For 8 crystals that contain nitrogen I calculated the effective electron mass and minimum direct gap with r2SCAN, using VASP. The results are in the table. The mean atomic mass was not a result of the calculations but followed from the formula.

```
crystal,mean atomic mass (u),electron mass (mₑ),minimum direct gap (eV)
Pt2PN3 (P2_1),77.2,0.223,0.581
La2ZrS2N2 (P-6m2),65.9,0.390,0.638
GaIn3N4 (Pc),58.8,0.050,0.395
YSc2InN4 (P4mm),43.7,0.311,0.804
SiGeSnN4 (P2_1/m),39.4,0.293,2.295
Si2Ge3SnN8 (Pm),36.1,0.314,2.783
YAl3N4 (P-43m),28.2,0.269,3.723
ZrSi4GeN8 (I-4),27.7,0.495,2.945
```

The smallest minimum direct gap belonged to GaIn3N4 (0.395 eV) and the largest minimum direct gap to YAl3N4 (3.723 eV). Crystals with a larger minimum direct gap mostly had a lower mean atomic mass. One exception was Pt2PN3: its minimum direct gap was larger than that of GaIn3N4 (0.581 eV against 0.395 eV), yet its mean atomic mass was higher (77.2 u against 58.8 u). The 3 crystals that contain germanium had a mean minimum direct gap of 2.674 eV, against 1.228 eV for the rest.